**Table of mean nearest-neighbour distance, maximum zone-centre phonon frequency without LO shift and minimum optical phonon frequency for crystals that contain selenium**

The table lists mean nearest-neighbour distance, maximum zone-centre phonon frequency without LO shift and minimum optical phonon frequency for 18 crystals that contain selenium, all calculated with PBEsol+D3 in SIESTA 5.4.2.

| crystal | structure | mean nearest-neighbour distance (Å) | max. phonon at Γ, no LO shift (cm⁻¹) | min. optical phonon at Γ (cm⁻¹) |
|---|---|---|---|---|
| Mg4TeSe3 | P-43m | 2.6006 | 333 | 68 |
| InBiTeSe2 | R3m | 2.8504 | 177 | 55 |
| BiSbSe3 | R3m | 2.8726 | 200 | 54 |
| MgZnSe2 | R3m | 2.4732 | 314 | 50 |
| InCuSe2 | P-4m2 | 2.4514 | 223 | 46 |
| ZnCd3SeS3 | R3m | 2.3929 | 322 | 44 |
| Mg2TeSe | Pmn2_1 | 2.6175 | 310 | 43 |
| InSe | C2/m | 2.6799 | 221 | 43 |
| Cd2SeS | P4/mmm | 2.7498 | 221 | 40 |
| In2TeSe | R3m | 2.7402 | 221 | 37 |
| Zn6Te3SeS2 | P31m | 2.4141 | 328 | 36 |
| ZnSnSe2 | R3m | 2.5580 | 252 | 36 |
| Zn2TeSe | Pmn2_1 | 2.4844 | 237 | 26 |
| Cd2TeSe | Pmn2_1 | 2.6562 | 202 | 24 |
| In2SeS | P6_3mc | 2.5867 | 282 | 23 |
| In2TeSe | P6_3mc | 2.7387 | 223 | 20 |
| Cd2HgTe2Se | I-4m2 | 2.7239 | 188 | 19 |
| Na3LuCdSe4 | P-43m | 2.6964 | 272 | -33 |

Range of mean nearest-neighbour distance: from 2.3929 Å for ZnCd3SeS3 up to 2.8726 Å for BiSbSe3. On the whole, mean nearest-neighbour distance and maximum zone-centre phonon frequency without LO shift move in opposite directions. Where the mean nearest-neighbour distance is larger, the maximum zone-centre phonon frequency without LO shift is mostly lower.

An exception is Mg2TeSe against InCuSe2. Its mean nearest-neighbour distance is larger (2.6175 Å against 2.4514 Å), yet its maximum zone-centre phonon frequency without LO shift is higher (310 cm⁻¹ against 223 cm⁻¹). Although MgZnSe2 and Zn2TeSe hardly differ in mean nearest-neighbour distance (2.4732 Å versus 2.4844 Å), their maximum zone-centre phonon frequency without LO shift values, 314 cm⁻¹ and 237 cm⁻¹, are clearly different. In this table, a minus sign on a phonon frequency means that the frequency is imaginary, and with such a mode the structure cannot be stable in its present form.